This table gives the band gaps of 8 crystals of three elements as calculated with r2SCAN in GPAW. Lattice and atomic positions were taken from an earlier relaxation carried out with PBEsol. Mean atomic masses were worked out from the formulas and do not depend on the method of calculation.

| crystal | mean atomic mass (u) | band gap (eV) |
|---|---|---|
| CsLuF4 (R-3m) | 63.98 | 6.82 |
| MgZn3Se4 (I-42m) | 67.04 | 2.24 |
| Al3Ga2As5 (Imm2) | 59.50 | 1.78 |
| GaInSb2 (I-42d) | 107.02 | 0.29 |
| Hf3Sb2S3 (P-62m) | 109.40 | 0.00 |
| ZrHf3C4 (Pm-3m) | 84.34 | 0.00 |
| SiGe2Pb (Pmm2) | 95.14 | 0.00 |
| HgSiBi2 (P3m1) | 161.66 | 0.00 |

Crystals with a higher mean atomic mass tend to have a smaller band gap. Compare GaInSb2 with ZrHf3C4: although GaInSb2 has the higher mean atomic mass, 107.02 u as opposed to 84.34 u, its band gap (0.29 eV) is larger than that of ZrHf3C4 (0.00 eV).